This section reports the density and band gap of 15 crystals of four elements. The values were computed at the r2SCAN+SOC level using VASP 6.6.1.

```
crystal              density (g/cm³)  band gap (eV)
NaSeCN (R3m)                   2.472          3.455
Sn3PbSeS3 (P4/mmm)             5.992          0.000
SrCaOsH6 (F-43m)               5.236          2.709
Sc2AlInN4 (P4/mmm)             5.363          1.268
HfTi4CN4 (R3m)                 7.205          0.000
MgCd4Te3Se2 (I-4m2)            5.272          0.999
AlB2PN2 (P3m1)                 3.114          0.291
Sc2AlGaN4 (P4/mmm)             4.878          0.769
NaCNO (R3m)                    1.951          4.986
NaCSN (R3m)                    1.738          4.113
MgPb4Te3Se2 (I-4m2)            5.795          0.546
GaB2PN2 (P3m1)                 4.256          0.981
Sn3PbSe3S (P4/mmm)             6.420          0.000
InB2PN2 (P3m1)                 4.864          0.548
Sn3PbSe2S2 (P4/mmm)            6.203          0.000
```

- The density ranges from 1.738 g/cm³ for NaCSN to 7.205 g/cm³ for HfTi4CN4.
- Where the band gap is larger, the density is mostly lower.
- The tendency does not hold for Sc2AlInN4 and AlB2PN2: Sc2AlInN4 has the larger band gap, 1.268 eV against 0.291 eV, but a higher density, 5.363 g/cm³ against 3.114 g/cm³.
- The series AlB2PN2 3.114 g/cm³, GaB2PN2 4.256 g/cm³, InB2PN2 4.864 g/cm³ shows the density increasing steadily as one element moves down its group.
- The 3 crystals that contain sodium have a mean density of 2.054 g/cm³. For the others, the mean is 5.383 g/cm³.